For 12 crystals of space group Cmmm that contain nitrogen, the table gives density and volume per atom. The values come from PET-OMat-S calculations that I run in UPET. I include the mean atomic mass for comparison, but it comes straight from the formula, not from the calculations.

```
crystal    density (g/cm³)  mean atomic mass (u)  volume per atom (Å³)
Ta8N5               15.248                 116.7                 12.71
Hf2Mo2CN            11.273                  95.8                 14.11
Hf3Nb2WN6           12.177                  82.4                 11.24
HfCrN               10.822                  81.5                 12.51
BiSbN2Cl2            5.850                  71.6                 20.32
Mo8N5                9.194                  64.4                 11.64
Zr3Nb2WN6            8.793                  60.6                 11.45
ZrMo3N4              8.554                  54.4                 10.56
GaInN2               7.689                  53.1                 11.48
Ti3Nb2WN6            8.046                  49.8                 10.27
InAlN2               6.524                  42.5                 10.81
V8N5                 6.021                  36.7                 10.13
```

BiSbN2Cl2 has the largest volume per atom in the table, 20.32 Å³, and V8N5 the smallest, 10.13 Å³. On the whole, the mean atomic mass rises with the volume per atom: where the volume per atom is larger, the mean atomic mass tends to be higher too. Compare Mo8N5 with Hf3Nb2WN6. The volume per atom is 11.64 Å³ for Mo8N5 and 11.24 Å³ for Hf3Nb2WN6. The mean atomic mass is 64.4 u and 82.4 u. So Mo8N5 has the larger volume per atom and yet the lower mean atomic mass. Another exception comes from BiSbN2Cl2 and Ta8N5. The volume per atom of BiSbN2Cl2 is larger, at 20.32 Å³ compared with 12.71 Å³ for Ta8N5, but BiSbN2Cl2 still shows a mean atomic mass of 71.6 u, which is lower than the 116.7 u of Ta8N5. With one element going down a group (Ti3Nb2WN6 10.27 Å³, Zr3Nb2WN6 11.45 Å³, Hf3Nb2WN6 11.24 Å³), the volume per atom changes direction along the way.